Crystals of four elements compared by density and mean nearest-neighbour distance

Below are PBEsol values of density and mean nearest-neighbour distance for 10 crystals of four elements, obtained with VASP. The mean atomic mass requires no calculation beyond the formula.

| crystal | structure | density (g/cm³) | mean nearest-neighbour distance (Å) | mean atomic mass (u) |
|---|---|---|---|---|
| AlIn7Sb5As3 | P3m1 | 5.492 | 2.6951 | 104 |
| Li2HfPbSe4 | Pmm2 | 6.497 | 2.6888 | 89 |
| MgIn2SnAs4 | I-42m | 5.005 | 2.6174 | 84 |
| Cu2HgSbS4 | I-42m | 5.585 | 2.3448 | 72 |
| ZrHf3Ti2N6 | C2/m | 10.305 | 2.1643 | 67 |
| Rb2DyCuCl6 | Fm-3m | 3.854 | 2.7056 | 61 |
| Ga5InAs2N4 | P3m1 | 6.144 | 2.0447 | 56 |
| BaGa2SnO6 | P4/mmm | 7.053 | 2.0681 | 49 |
| Mn3FeCo4P4 | Pm | 7.478 | 2.2112 | 48 |
| Mg2CdCu3P4 | P-42m | 4.448 | 2.4015 | 48 |

Where the mean nearest-neighbour distance is larger, the density is usually lower. Mn3FeCo4P4 and Ga5InAs2N4 run against this trend. The mean nearest-neighbour distance of Mn3FeCo4P4 is larger (2.2112 Å against 2.0447 Å), but its density is higher (7.478 g/cm³ against 6.144 g/cm³). A further exception is AlIn7Sb5As3: its mean nearest-neighbour distance is larger than that of Mg2CdCu3P4 (2.6951 Å vs. 2.4015 Å), yet its density is higher (5.492 g/cm³ vs. 4.448 g/cm³). ZrHf3Ti2N6 has the highest density (10.305 g/cm³), Rb2DyCuCl6 the lowest (3.854 g/cm³). The mean nearest-neighbour distance barely separates Li2HfPbSe4 (2.6888 Å) from Rb2DyCuCl6 (2.7056 Å), whereas the density does: 6.497 g/cm³ against 3.854 g/cm³.